**Poisson's ratio, elastic constant C12, volume per atom and Young's modulus for crystals of space group P4_2/mnm that contain oxygen**

Below are 9 crystals of space group P4_2/mnm that contain oxygen with their Poisson's ratio, elastic constant C12, volume per atom and Young's modulus. All values come from PET-OMat-S calculations run in UPET.

```
crystal  Poisson's ratio  C12 (GPa)  volume per atom (Å³)  Young's modulus (GPa)
ZnO                 0.37         94                 12.98                     96
CaTa2O6             0.31        154                 12.90                    202
MgO                 0.33         90                 12.78                    107
Ta2PtO6             0.34        155                 12.51                    172
HfNb2O6             0.30        199                 12.48                    250
Ta2PdO6             0.33        163                 12.41                    188
Ta2ZnO6             0.31        145                 11.87                    210
TiO2                0.28        172                 10.70                    280
SiO2                0.21        175                  8.05                    466
```

Of all entries, ZnO reaches the highest Poisson's ratio with 0.37, while SiO2 stays at 0.21, the lowest value listed. The Young's modulus mostly runs against the Poisson's ratio. A crystal whose Poisson's ratio is higher usually has a lower Young's modulus. Ta2PtO6 goes against this tendency. Its Poisson's ratio is higher than that of MgO (0.34 against 0.33), yet its Young's modulus is higher (172 GPa against 107 GPa).